Below are 6 crystals that contain chlorine. Their mean nearest-neighbour distance and density come from calculations with PW91 in ABINIT. The mean atomic mass follows from the formula alone. It is not a result of the calculations.

| crystal | mean nearest-neighbour distance (Å) | mean atomic mass (u) | density (g/cm³) |
|---|---|---|---|
| KCuCl2 (P4/mmm) | 2.88 | 43 | 2.946 |
| CuAgCl2 (P4/mmm) | 2.70 | 61 | 5.103 |
| NaCuCl2 (P4/mmm) | 2.68 | 39 | 3.348 |
| Li3AgCl4 (Pm-3m) | 2.68 | 34 | 2.931 |
| LiCl (rock salt) | 2.58 | 21 | 2.053 |
| Mg2AsCl (R3m) | 2.55 | 40 | 2.415 |

The highest density belongs to CuAgCl2, with 5.103 g/cm³. The lowest density belongs to LiCl, with 2.053 g/cm³. The density and the mean nearest-neighbour distance tend to rise together. A crystal with a higher density usually has a larger mean nearest-neighbour distance too. CuAgCl2 does not fit the trend when compared with KCuCl2. It has the higher density of the two (5.103 g/cm³ and 2.946 g/cm³). However, its mean nearest-neighbour distance is smaller (2.70 Å and 2.88 Å). The mean density is 3.799 g/cm³ for the 3 crystals that contain copper. It is 2.466 g/cm³ for the other crystals.